The Debye temperature, mean nearest-neighbour distance and elastic constant C44 shown here for 17 crystals of space group P6_3/mmc were obtained by calculation, with PET-OMAD-S as the method and UPET as the program.

| crystal | elastic Debye temperature (K) | mean nearest-neighbour distance (Å) | C44 (GPa) |
|---|---|---|---|
| ReB2 | 704 | 1.95 | 257 |
| WN2 | 653 | 1.62 | 221 |
| AlCuO2 | 599 | 1.87 | 33 |
| Nb2BAs | 516 | 2.37 | 167 |
| LiGaC | 484 | 2.20 | 22 |
| SrAl2P2 | 451 | 2.55 | 45 |
| GaCuO2 | 448 | 1.88 | 24 |
| SiGe3C2 | 445 | 2.23 | 39 |
| Hf2SN2 | 382 | 2.23 | 77 |
| SrAl2As2 | 358 | 2.64 | 40 |
| AlInS3 | 342 | 2.42 | 43 |
| Li3Sb | 335 | 2.68 | 14 |
| LiZn3 | 330 | 2.65 | 45 |
| InCuO2 | 312 | 1.91 | 12 |
| Li3Bi | 244 | 2.74 | 12 |
| Na3Sb | 232 | 3.11 | 9 |
| K3Bi | 133 | 3.57 | 5 |

No crystal in the table exceeds ReB2 in elastic constant C44, which reaches 257 GPa there, and none falls below K3Bi, at 5 GPa. As a rule, though not a strict one, the crystals with a higher elastic constant C44 are also those with a higher Debye temperature. One exception is LiZn3 compared with LiGaC. Although the elastic constant C44 of LiZn3 is higher, at 45 GPa against 22 GPa, its Debye temperature of 330 K is lower than the 484 K of LiGaC.